In this example we consider 7 crystals of space group P4/mmm. For each of them the entropy at 298 K, Poisson's ratio and bulk modulus were calculated at the PET-OMAD-S level using UPET, and the results are collected in the following table.

| crystal | entropy at 298 K (J/(K·mol of atoms)) | Poisson's ratio | bulk modulus (GPa) |
|---|---|---|---|
| Mg4SiSn | 30.8 | 0.240 | 46.3 |
| K2HF | 30.4 | 0.225 | 20.7 |
| ScZrN2 | 15.9 | 0.203 | 227.0 |
| Al2CuRh | 28.5 | 0.317 | 153.3 |
| Mg4SiGe | 28.1 | 0.196 | 50.8 |
| ZrInN2 | 23.1 | 0.297 | 192.7 |
| Mg4SiPb | 32.2 | 0.223 | 45.0 |

We find no clear connection between Poisson's ratio and entropy at 298 K among these crystals. As we go down the group in the series Mg4SiGe 0.196, Mg4SiSn 0.240, Mg4SiPb 0.223, the Poisson's ratio does not follow a steady trend. The 3 crystals that contain silicon have a mean Poisson's ratio of 0.220, while the others have a mean of 0.261.